# Films with (100) faces compared by ionisation energy, mean nearest-neighbour distance, surface energy and electron affinity

We take 13 films with (100) faces and compare their ionisation energy, mean nearest-neighbour distance, surface energy and electron affinity, calculated with PBE using GPAW 26.7.0.

| crystal | crystal structure | film | ionisation energy (eV) | mean nearest-neighbour distance (Å) | surface energy (J/m²) | electron affinity (eV) |
|---|---|---|---|---|---|---|
| SrCa2MgPb2(100) | Pmn2_1 | 5.1 Å | 2.490 | 3.032 | 0.46 | 2.47 |
| Na2HgO2(100) | I4/mmm | 6.9 Å | 3.190 | 2.073 | 0.50 | 2.26 |
| NaZnSb(100) | P4/nmm | 8.9 Å | 3.478 | 2.847 | 0.33 | 3.30 |
| GeTe(100) | Pnma | 12.0 Å | 4.283 | 2.766 | 0.09 | 3.57 |
| CaLaAlO4(100) | I4mm | 9.3 Å | 4.447 | 2.035 | 1.20 | 1.70 |
| AlGa2Sb3(100) | I-4m2 | 8.8 Å | 4.674 | 2.678 | 0.47 | 4.03 |
| Ga3In2As5(100) | Imm2 | 8.4 Å | 4.940 | 2.520 | 0.49 | 3.97 |
| AlIn2As3(100) | I-4m2 | 4.3 Å | 5.176 | 2.532 | 0.43 | 3.62 |
| Ga4InAs5(100) | Imm2 | 4.1 Å | 5.224 | 2.462 | 0.42 | 3.71 |
| Al3B2P5(100) | Imm2 | 5.4 Å | 5.292 | 2.118 | 0.96 | 5.20 |
| SiO2(100) | P4_12_12 | 12.7 Å | 7.254 | 1.604 | 1.89 | 4.96 |
| TiO2(100) | C2/m | 11.8 Å | 7.507 | 1.851 | 0.69 | 4.69 |
| HfGeO4(100) | Cmmm | 13.1 Å | 7.868 | 1.929 | 0.82 | 6.85 |

The surface energy spans from GeTe(100), at 0.09 J/m², to SiO2(100), at 1.89 J/m². Crystals with a higher surface energy tend to have a smaller mean nearest-neighbour distance, though not in every case. Compare AlGa2Sb3(100) and Ga4InAs5(100). The surface energy of AlGa2Sb3(100) is higher (0.47 J/m² against 0.42 J/m²), but its mean nearest-neighbour distance is larger (2.678 Å against 2.462 Å). For the 5 crystals that contain oxygen, the mean surface energy comes to 1.02 J/m². The others average 0.46 J/m².